Table of formation energy and volume per atom for crystals of space group P-43m that contain selenium

We computed the formation energy and volume per atom of 11 crystals of space group P-43m that contain selenium at the MACE-MPA-0 level in MACE, and the table gathers the values.

```
crystal	formation energy (eV/atom)	volume per atom (Å³)
Be4TeSe3	-0.65	19.03
Na3Li5Se4	-1.15	21.74
Cu3AsSe4	-0.15	22.32
TaCu3Se4	-0.53	23.71
Zr3TiSe8	-1.03	23.83
Na7LiSe4	-1.09	25.86
NaLi3TiSe4	-1.22	26.53
Cd4SeS3	-0.64	27.22
Cd4TeSe3	-0.59	31.80
Cd4Te3Se	-0.52	35.02
Rb4TiSe4	-1.19	36.77
```

Looking at the volume per atom, the largest value belongs to Rb4TiSe4 (36.77 Å³) and the smallest to Be4TeSe3 (19.03 Å³). We find no clear relation between the formation energy and the volume per atom in this table. Averaged over the 3 crystals that contain cadmium, the volume per atom is 31.35 Å³. For the remaining crystals it is 24.97 Å³.